Degree of spin polarisation near the Fermi level and mean nearest-neighbour distance of crystals of space group I4/mmm

Shown below are 8 crystals of space group I4/mmm with their degree of spin polarisation near the Fermi level and mean nearest-neighbour distance. All values were calculated with PBEsol using VASP.

<table>
<tr><th>crystal</th><th>degree of spin polarisation (%)</th><th>mean nearest-neighbour distance (Å)</th></tr>
<tr><td>Fe4CoO5</td><td>88.8</td><td>2.0941</td></tr>
<tr><td>LiNi8</td><td>74.6</td><td>2.4297</td></tr>
<tr><td>TiGa5Fe2</td><td>59.9</td><td>2.5231</td></tr>
<tr><td>Al3Co4</td><td>55.7</td><td>2.4222</td></tr>
<tr><td>Ni3Ag4</td><td>38.6</td><td>2.5697</td></tr>
<tr><td>Ti3Co2Cu2</td><td>30.6</td><td>2.5253</td></tr>
<tr><td>Zn2Ni5Cu</td><td>21.8</td><td>2.4878</td></tr>
<tr><td>YCo2Pb2</td><td>10.3</td><td>2.6835</td></tr>
</table>

On the whole, the crystals whose degree of spin polarisation near the Fermi level is higher are those whose mean nearest-neighbour distance is smaller. Ni3Ag4 and Zn2Ni5Cu go against this tendency. The degree of spin polarisation near the Fermi level of Ni3Ag4 is higher (38.6 % against 21.8 %), while its mean nearest-neighbour distance is larger: 2.5697 Å against 2.4878 Å.